# Calculated change in volume per atom, distance to the site's neighbours and substitution energy of point defects in crystals that contain selenium

Here we look at 8 point defects in crystals that contain selenium. For each one, the table gives the change in volume per atom, distance to the site's neighbours and substitution energy, calculated with PBEsol using VASP.

| crystal | crystal structure | defect | change in volume (%) | mean distance to neighbours (Å) | substitution energy (eV) |
|---|---|---|---|---|---|
| Cu3SbSe4 | I-42m | Bi-doped, cell of 32 atoms | 0.614 | 2.7389 | 0.02 |
| ZnCd3TeSe3 | P3m1 | Cl-doped, cell of 32 atoms | 0.238 | 2.7154 | 0.41 |
| Se | P3_121 | Br-doped, cell of 27 atoms | 1.982 | 2.8318 | 0.46 |
| Cd4TeSe2S | P3m1 | Hg-doped, cell of 32 atoms | 0.213 | 2.6377 | 0.79 |
| MgCr5Se8 | F-43m | Mo-doped, cell of 28 atoms | 1.046 | 2.4552 | 1.57 |
| Al2CdSe4 | I-4 | Ag-doped, cell of 35 atoms | -0.469 | 2.5795 | 1.75 |
| Cd3HgSe4 | P3m1 | Au-doped, cell of 32 atoms | -0.863 | 2.5625 | 1.92 |
| MgZnSe2 | I-42d | Ag-doped, cell of 32 atoms | -0.228 | 2.5848 | 3.01 |

The change in volume per atom and the substitution energy tend to move in opposite directions: where the change in volume per atom is larger, the substitution energy is mostly lower. The trend is not followed by Br-doped Se and Bi-doped Cu3SbSe4. The change in volume per atom of Br-doped Se is larger (1.982 %, against 0.614 % for Bi-doped Cu3SbSe4), while the substitution energy of Br-doped Se, at 0.46 eV, is higher than the 0.02 eV of Bi-doped Cu3SbSe4. The change in volume per atom runs from -0.863 % for Au-doped Cd3HgSe4 up to 1.982 % for Br-doped Se. For these defect energies, the defects are neutral and the atoms are exchanged with the pure elements.